### Crystals that contain tungsten compared by Young's modulus, Debye temperature, maximum zone-centre phonon frequency without LO shift and mean nearest-neighbour distance

Collected here are 15 crystals that contain tungsten together with their Young's modulus, Debye temperature, maximum zone-centre phonon frequency without LO shift and mean nearest-neighbour distance, as calculated in the unnamed plane-wave code with PBEsol.

| crystal | structure | Young's modulus (GPa) | elastic Debye temperature (K) | max. phonon at Γ, no LO shift (cm⁻¹) | mean nearest-neighbour distance (Å) |
|---|---|---|---|---|---|
| W2MoC3 | P-6m2 | 678.2 | 689.2 | 732.7 | 2.19 |
| MgWSe4 | P2/c | 49.4 | 200.4 | 268.1 | 2.45 |
| TiCuW | P4/nmm | 239.2 | 389.0 | 285.9 | 2.62 |
| TiAgRuW | P4mm | 185.9 | 326.0 | 259.9 | 2.66 |
| W2SiC | P-6m2 | 446.4 | 516.2 | 622.3 | 2.29 |
| NbW | Cmmm | 237.1 | 330.5 | 234.7 | 2.77 |
| Pt3Ru3W2 | P-6m2 | 411.0 | 404.3 | 233.8 | 2.70 |
| W3Si4 | I4/mmm | 452.0 | 557.0 | 438.8 | 2.57 |
| TaVWC2 | R3m | 399.9 | 513.6 | 689.0 | 2.10 |
| TaWCN | P-6m2 | 605.6 | 602.0 | 742.7 | 2.18 |
| Ta3W5 | Im-3m | 291.7 | 319.8 | 211.5 | 2.76 |
| NbWSiC | Pmm2 | 244.5 | 430.0 | 658.6 | 2.30 |
| WMoSi2Ge2 | P4/mmm | 400.0 | 575.9 | 420.8 | 2.62 |
| V2W3N5 | P-6m2 | 589.0 | 674.2 | 617.0 | 2.12 |
| V4W3 | I4/mmm | 133.2 | 269.3 | 312.6 | 2.62 |

On the whole, the mean nearest-neighbour distance is smaller where the maximum zone-centre phonon frequency without LO shift is higher, although the rule is not strict. Not every pair fits, however. Compared with MgWSe4, WMoSi2Ge2 has the higher maximum zone-centre phonon frequency without LO shift, 420.8 cm⁻¹ against 268.1 cm⁻¹, and still its mean nearest-neighbour distance of 2.62 Å is larger than the 2.45 Å of MgWSe4. The mean nearest-neighbour distance ranges from 2.10 Å for TaVWC2 up to 2.77 Å for NbW.